Calculated maximum zone-centre phonon frequency without LO shift and effective hole mass for crystals that contain zinc

Below are 9 crystals that contain zinc. Their maximum zone-centre phonon frequency without LO shift and effective hole mass come from calculations with PBEsol, run in VASP.

| crystal | max. phonon at Γ, no LO shift (cm⁻¹) | hole mass (mₑ) |
|---|---|---|
| Mg3ZnSe4 (P-6m2) | 293.19 | 0.2 |
| ZnHgS2 (R3m) | 324.04 | 0.1 |
| MgZn3Se4 (P-4m2) | 328.82 | 0.3 |
| Zn5SeS4 (R3m) | 336.69 | 0.4 |
| Zn2PI (R3m) | 351.74 | 0.2 |
| MgZnS2 (R3m) | 361.77 | 0.5 |
| ZnBeSe2 (R3m) | 513.84 | 0.3 |
| Mg3ZnO4 (R-3m) | 648.92 | 1.1 |
| ZnSiBi2O6 (R3) | 713.37 | 1.3 |

For most crystals here, the effective hole mass and the maximum zone-centre phonon frequency without LO shift change in the same direction. A larger effective hole mass usually comes with a higher maximum zone-centre phonon frequency without LO shift. The tendency does not hold everywhere. Take MgZn3Se4 and Zn2PI. The effective hole mass of MgZn3Se4 is 0.3 mₑ and that of Zn2PI is 0.2 mₑ, so MgZn3Se4 has the larger effective hole mass. Even so, the maximum zone-centre phonon frequency without LO shift of MgZn3Se4 is lower than that of Zn2PI, 328.82 cm⁻¹ compared with 351.74 cm⁻¹. The 3 crystals that contain sulfur have a mean maximum zone-centre phonon frequency without LO shift of 340.83 cm⁻¹. For the rest, the mean is 474.98 cm⁻¹.